Results for crystals that contain gallium: maximum zone-centre phonon frequency without LO shift, density and shear modulus

For 13 crystals that contain gallium, the table shows the maximum zone-centre phonon frequency without LO shift, density and shear modulus. These were obtained from PET-OMAD-S calculations in UPET.

| crystal | structure | max. phonon at Γ, no LO shift (cm⁻¹) | density (g/cm³) | shear modulus (GPa) |
|---|---|---|---|---|
| LiGa2Ir | Heusler | 369.4 | 10.3 | 34 |
| GaCu6Sn | Pmm2 | 232.0 | 9.2 | 46 |
| Ga3Cu2 | P-3m1 | 220.2 | 7.5 | 11 |
| GaInAs2N4 | P3m1 | 578.0 | 5.9 | 15 |
| GaAlN2 | R-3m | 665.5 | 5.8 | 160 |
| Sc4ZnGa2Ru | R-3m | 253.1 | 5.8 | 42 |
| GaInSb2 | Cm | 205.5 | 5.6 | 22 |
| Ga2InSb3 | P3m1 | 207.0 | 5.6 | 23 |
| GaIn4BAs6 | Cm | 524.5 | 5.6 | 29 |
| Al2Ga3Sb4As | Imm2 | 335.7 | 5.0 | 28 |
| Ga2CS | R3m | 621.2 | 4.8 | 57 |
| Ga2AsP | I-42d | 358.8 | 4.8 | 41 |
| Al3Ga2AsP4 | R3m | 448.0 | 3.3 | 42 |

At the top of the range in density stands LiGa2Ir, with 10.3 g/cm³. At the bottom stands Al3Ga2AsP4, with 3.3 g/cm³. The density does not follow the shear modulus in any clear way in this table. The density averages 4.9 g/cm³ over the 5 crystals that contain arsenic. Over the rest it averages 6.8 g/cm³.